### Computed band gaps across crystals that contain cadmium

Runs with WC in Elk give the band gaps of 13 crystals that contain cadmium shown below. The crystal structures come from an earlier relaxation with PBE. Unlike the other values, the mean atomic mass follows directly from the formula.

```
crystal     structure  mean atomic mass (u)  band gap (eV)
Li2CdSiS4         I-4                 35.33          2.966
Zn2Cd2SeS3         Pm                 66.34          0.723
BaCd3O4         Pm-3m                 67.32          0.000
Sc2CdSe4        P-42m                 74.03          1.550
ScInCdSe4        P222                 84.01          0.975
MgCd3Se4         Amm2                 84.68          0.730
In2CdSe4        P-42m                 93.99          0.738
SrCd        CsCl type                100.02          0.000
ZnCdTe2          P3m1                108.25          0.497
BaCd3Te4        Pm-3m                123.12          0.000
ZnCdHgTe3        P3m1                126.86          0.000
Cd2HgTe3         P3m1                134.70          0.000
HfCd           P4/nmm                145.45          0.000
```

Sorting by mean atomic mass roughly reverses the order by band gap: the higher the mean atomic mass, the smaller the band gap, on the whole. Compare In2CdSe4 with BaCd3O4: the mean atomic mass of In2CdSe4 is higher at 93.99 u (against 67.32 u), but its band gap of 0.738 eV is larger than the 0.000 eV of BaCd3O4. Measured band gaps are usually larger than those calculated with WC.